Density of states near the Fermi level and volume per atom of selected crystals that contain platinum

Using PBEsol within Quantum ESPRESSO, we calculated the density of states near the Fermi level and volume per atom of 9 crystals that contain platinum. The results are collected in the table. Unlike the other columns, the mean atomic mass is determined by the formula alone and not by the calculations.

<table>
<tr><th>crystal</th><th>structure</th><th>DOS within 0.2 eV of the Fermi level (states/eV per atom)</th><th>mean atomic mass (u)</th><th>volume per atom (Å³)</th></tr>
<tr><td>PdPtIr2Si4</td><td>Pm</td><td>0.15</td><td>99.8</td><td>14.427</td></tr>
<tr><td>PdPtSi2</td><td>Pmc2_1</td><td>0.24</td><td>89.4</td><td>14.698</td></tr>
<tr><td>CoNi2PtSi2Ge2</td><td>Pm</td><td>0.29</td><td>71.6</td><td>13.112</td></tr>
<tr><td>Cu5Pt</td><td>P4/mmm</td><td>0.35</td><td>85.5</td><td>11.964</td></tr>
<tr><td>Al2Cu2Pt</td><td>R3m</td><td>0.39</td><td>75.2</td><td>13.585</td></tr>
<tr><td>Ti2CuPt</td><td>P4mm</td><td>0.65</td><td>88.6</td><td>14.642</td></tr>
<tr><td>La2PtSiO6</td><td>R-3</td><td>0.77</td><td>59.7</td><td>11.985</td></tr>
<tr><td>AuPt</td><td>Pm</td><td>0.82</td><td>196.0</td><td>15.906</td></tr>
<tr><td>Fe2Co3Pt</td><td>Cmmm</td><td>0.85</td><td>80.6</td><td>11.676</td></tr>
</table>

Within this table, no clear relation between the density of states near the Fermi level and the volume per atom is apparent. The density of states near the Fermi level ranges from 0.15 states/eV per atom for PdPtIr2Si4 to 0.85 states/eV per atom for Fe2Co3Pt. For the 4 entries that contain silicon, the mean density of states near the Fermi level amounts to 0.36 states/eV per atom, as against 0.61 states/eV per atom for the rest.